## Calculation of change in volume per atom, distance to the site's neighbours and density of states near the Fermi level for point defects in crystals that contain palladium

The table lists the change in volume per atom, distance to the site's neighbours and density of states near the Fermi level of 7 point defects in crystals that contain palladium, as calculated at the rSCAN level with VASP.

```
crystal     crystal structure                                           defect  change in volume (%)  mean distance to neighbours (Å)  DOS within 0.4 eV of the Fermi level (states/eV per atom)
LiAl2Pd               Heusler                       Mn-doped, cell of 32 atoms                  -0.7                            2.545                                                       0.24
PdIrSi2                  Pmm2                                         16.7% Ga                   0.8                            2.738                                                       0.29
Pd6SiGe2                  P-6                                           25% Ga                   0.0                            2.448                                                       0.26
NaLiPd6                  C2/m  16.7% Pt, +2% biaxial strain in the (001) plane                   0.3                            2.759                                                       0.92
Zr2TiPdSi4                 Pm                                           25% Ga                  -0.3                            2.695                                                       0.53
PdPtSi2                P2_1/m    25% Al, −2% biaxial strain in the (100) plane                   0.3                            2.598                                                       0.21
PdSe2                    Pa-3                       Bi-doped, cell of 24 atoms                   1.6                            2.713                                                       0.52
```

A tendency is observed for the distance to the site's neighbours to be larger where the density of states near the Fermi level is higher. A departure from this tendency is seen for Pd6SiGe2 with 25% Ga and PdPtSi2 with 25% Al. Although the density of states near the Fermi level of Pd6SiGe2 with 25% Ga (0.26 states/eV per atom) is higher than that of PdPtSi2 with 25% Al (0.21 states/eV per atom), its distance to the site's neighbours is smaller, at 2.448 Å against 2.598 Å. The largest distance to the site's neighbours in the table is found for NaLiPd6 with 16.7% Pt (2.759 Å), and the smallest for Pd6SiGe2 with 25% Ga (2.448 Å).